### Crystals that contain lanthanum: maximum zone-centre phonon frequency without LO shift and mean nearest-neighbour distance

Calculated maximum zone-centre phonon frequency without LO shift and mean nearest-neighbour distance for 8 crystals that contain lanthanum. Method: AM05. Code: VASP 6.6.1. Mean atomic mass here is a formula value, not an output of the runs.

```
crystal    structure  mean atomic mass (u)  max. phonon at Γ, no LO shift (cm⁻¹)  mean nearest-neighbour distance (Å)
La3SnO         Pm-3m                110.29                                 360.1                                2.703
LaPd3     Cu3Au type                114.54                                 159.7                                2.933
La3ZrO         Pm-3m                104.79                                 318.4                                2.712
La2Be3P4       P-6m2                 47.64                                 716.8                                2.288
LaAu2         P6/mmm                177.62                                 132.8                                2.909
LaGa2         P6/mmm                 92.79                                 246.8                                2.745
LaAg2         P6/mmm                118.22                                 149.7                                2.935
LaGaO3          R-3c                 51.33                                 691.8                                2.061
```

Mean nearest-neighbour distance and maximum zone-centre phonon frequency without LO shift tend to move in opposite directions here. There are exceptions. LaPd3 is an exception with respect to LaAu2. Its mean nearest-neighbour distance is larger (2.933 Å against 2.909 Å), but its maximum zone-centre phonon frequency without LO shift is higher (159.7 cm⁻¹ against 132.8 cm⁻¹).